### Table of net spin moment per atom and band gap for crystals that contain iron

Here are 6 crystals that contain iron with their net spin moment per atom and band gap, calculated with HSE06 using the unnamed code. For the geometries, I used structures relaxed with PBE.

```
crystal    structure  net moment per atom (μB)  band gap (eV)
AlFe6AsN2      I-42m                       0.6            0.0
GaInFeO4         R3m                       0.6            0.0
Mn3Fe3O8        R-3m                       2.0            0.0
CrFeO3           R-3                       0.4            2.5
La2AlFeO6        R-3                       0.5            3.7
Cs3FeF6        Fm-3m                       0.5            5.2
```

Broadly speaking, a crystal with a larger band gap has a smaller net spin moment per atom, but the pattern is not strict. Compare Cs3FeF6 with CrFeO3. The band gap of Cs3FeF6 is larger (5.2 eV against 2.5 eV), and still its net spin moment per atom of 0.5 μB is larger than that of CrFeO3, which is 0.4 μB. These results don't settle which of the crystals can be made. A few of them exist only on paper.